Here we collect calculated density of states at the Fermi level and Fermi velocity for 9 crystals of three elements. The calculations used PBE and were run in Quantum ESPRESSO. All structures used here were first relaxed with PBEsol. The mean atomic mass in the table is not a result of the calculations. It follows directly from the formula.

```
crystal	structure	DOS at the Fermi level (states/eV per atom)	mean Fermi velocity (×10⁵ m/s)	mean atomic mass (u)
HfVNi2	P4/mmm	1.4	2.479	87
NiSiN2	P3m1	0.6	2.506	29
HfNbNi2	P4/mmm	1.1	3.121	97
HfTaNi2	P4/mmm	1.0	3.535	119
VWC2	P-6m2	0.5	4.725	65
Zn2PI	P-6m2	0.2	5.332	72
Zn2AsI	P-6m2	0.2	5.832	83
Zn2SbI	P-6m2	0.3	6.868	95
Zr2CN	P4/mmm	0.2	8.125	52
```

Crystals with a higher Fermi velocity mostly have a lower density of states at the Fermi level, though this is a tendency and not a strict rule. Zn2SbI and Zn2PI go against this trend. Zn2SbI has the higher Fermi velocity of the two (6.868 ×10⁵ m/s against 5.332 ×10⁵ m/s), yet its density of states at the Fermi level (0.3 states/eV per atom) is higher than that of Zn2PI (0.2 states/eV per atom).

Down the group, the density of states at the Fermi level falls steadily: HfVNi2 1.4 states/eV per atom, HfNbNi2 1.1 states/eV per atom, HfTaNi2 1.0 states/eV per atom. Compare HfVNi2 and NiSiN2. Their Fermi velocities are almost equal, 2.479 ×10⁵ m/s and 2.506 ×10⁵ m/s, while the density of states at the Fermi level is 1.4 states/eV per atom for HfVNi2 and 0.6 states/eV per atom for NiSiN2. Averaged over the 3 crystals that contain hafnium, the density of states at the Fermi level is 1.2 states/eV per atom. For the remaining crystals the mean is 0.3 states/eV per atom.